**Computed mean nearest-neighbour distance and density across crystals that contain sulfur**

This table holds calculated mean nearest-neighbour distance and density for 14 crystals that contain sulfur. The method was PBE, and the program was SIESTA.

```
crystal      structure  mean nearest-neighbour distance (Å)  density (g/cm³)
Sr2CuS3            P-6                                2.453            2.988
SrMg2Sn2S5      I4/mmm                                2.672            3.770
MnCu2SnS4        I-42m                                2.354            4.271
Zr2TeS3           R-3m                                2.633            4.398
CrS2              Pnnm                                2.271            4.457
NbS2          I4_1/amd                                2.441            4.483
InAgS2            Aem2                                2.502            4.596
KOs2S6           Fd-3m                                2.475            4.675
PbS2O5          P2_1/c                                1.703            4.774
Zn3GeTeSe2S         Pm                                2.507            4.869
RhS2            rutile                                2.353            5.078
CdS          rock salt                                2.743            5.814
PdS           P4_2/mmc                                2.349            5.945
MgHg4S5            R3m                                2.543            6.387
```

The mean nearest-neighbour distance and the density show no clear relation in this table. The mean nearest-neighbour distance hardly separates Zn3GeTeSe2S (2.507 Å) from MgHg4S5 (2.543 Å). The density does, at 4.869 g/cm³ and 6.387 g/cm³.

The volumes here come from PBE. They are usually slightly larger than measured, so the densities are slightly low.